Volumes per atom of crystals of three elements

Using UPET, the volumes per atom were calculated at the PET-OMAD-S+D3(BJ) level for 13 crystals of three elements, and the values are summarised in the following table. It should be borne in mind that the mean atomic mass is determined by the formula and not by the calculations.

\begin{tabular}{lrrr}
\hline
crystal & structure & volume per atom (Å³) & mean atomic mass (u) \\
\hline
Ga5AsP4 & R3m & 20.011 & 54.74 \\
TiPtGe & half-Heusler & 16.742 & 105.19 \\
AlGaO3 & Cm & 9.840 & 28.94 \\
GaAlAs2 & P3m1 & 22.135 & 61.64 \\
Al4GaP5 & Imm2 & 19.883 & 33.25 \\
TaVO5 & P2\_1/m & 12.656 & 44.56 \\
Mg2ZnCl6 & C2/m & 20.580 & 36.30 \\
MgSnO3 & P4mm & 13.411 & 38.20 \\
AlGa2As3 & Imm2 & 22.107 & 65.20 \\
Ti3GeO8 & Immm & 9.955 & 28.69 \\
GeSn5C6 & P31m & 14.896 & 61.52 \\
SrZrO3 & cubic perovskite & 13.819 & 45.37 \\
Si3GeO8 & Immm & 8.137 & 23.74 \\
\hline
\end{tabular}

GaAlAs2 shows the largest volume per atom (22.135 Å³) and Si3GeO8 the smallest (8.137 Å³). A higher mean atomic mass is, on the whole, accompanied by a larger volume per atom. This tendency is not without exceptions. GeSn5C6 has a higher mean atomic mass than Mg2ZnCl6 (61.52 u against 36.30 u), yet its volume per atom is smaller (14.896 Å³ against 20.580 Å³).